For 9 crystals of space group Cm that contain nitrogen, the mean nearest-neighbour distance and lattice parameter c were calculated with LDA, using GPAW. The values are collected below. The mean atomic mass is not a calculated result. It follows directly from the formula.

```
crystal,mean nearest-neighbour distance (Å),c (Å),mean atomic mass (u)
ZrHfTi2N4,2.128,5.34,52.68
AlGaPN,2.053,6.02,35.42
ScGaN2,1.978,6.08,35.67
ScGa3N4,1.967,5.66,38.77
GaAlN2,1.898,5.44,31.18
B4P3N,1.767,5.23,18.77
B2PN,1.680,5.00,16.65
B4PN3,1.614,4.71,14.53
GaB3AsN3,1.559,5.09,27.39
```

No crystal here has a lattice parameter c above that of ScGaN2, which is 6.08 Å, and none has one below that of B4PN3, which is 4.71 Å. Sorting by lattice parameter c roughly sorts by mean atomic mass as well, in the same direction.

AlGaPN and ZrHfTi2N4 go the other way. Although the lattice parameter c of AlGaPN is larger (6.02 Å versus 5.34 Å), its mean atomic mass of 35.42 u is lower than the 52.68 u found for ZrHfTi2N4. Split by whether they contain boron, the crystals give mean lattice parameters c of 5.01 Å (the 4 that do) and 5.71 Å (the rest).